Calculations with PBEsol in GPAW gave the maximum shift of a host atom and defect formation energy of the 11 fluorine interstitials in this table.

```
crystal   crystal structure                            defect  max. shift of a host atom (Å)  defect formation energy (eV)
RbZn4As3             P4/mmm  F interstitial, cell of 33 atoms                            0.6                        -2.350
Si5Sn3                 Pmm2  F interstitial, cell of 33 atoms                            0.0                        -2.209
GaAs               wurtzite  F interstitial, cell of 37 atoms                            0.2                        -1.909
Si5Sn                 I-4m2  F interstitial, cell of 31 atoms                            0.0                        -1.627
Si2Ge                 P-3m1  F interstitial, cell of 25 atoms                            0.3                        -1.620
BaIF                 P4/nmm  F interstitial, cell of 25 atoms                            0.4                        -1.202
S                    P3_121  F interstitial, cell of 25 atoms                            1.1                        -0.949
CaGa2S4                Cccm  F interstitial, cell of 29 atoms                            0.5                        -0.904
ZnCdO2                 P3m1  F interstitial, cell of 37 atoms                            0.2                        -0.897
ScZnInO4                R3m  F interstitial, cell of 29 atoms                            0.3                        -0.884
VInC2                   R3m  F interstitial, cell of 29 atoms                            0.3                        -0.606
```

No clear link between defect formation energy and maximum shift of a host atom appears in these data. Split the table: 3 crystals contain silicon, with a mean maximum shift of a host atom of 0.1 Å. The others average 0.5 Å. The defects are neutral, and their energies are for atoms exchanged with the pure elements.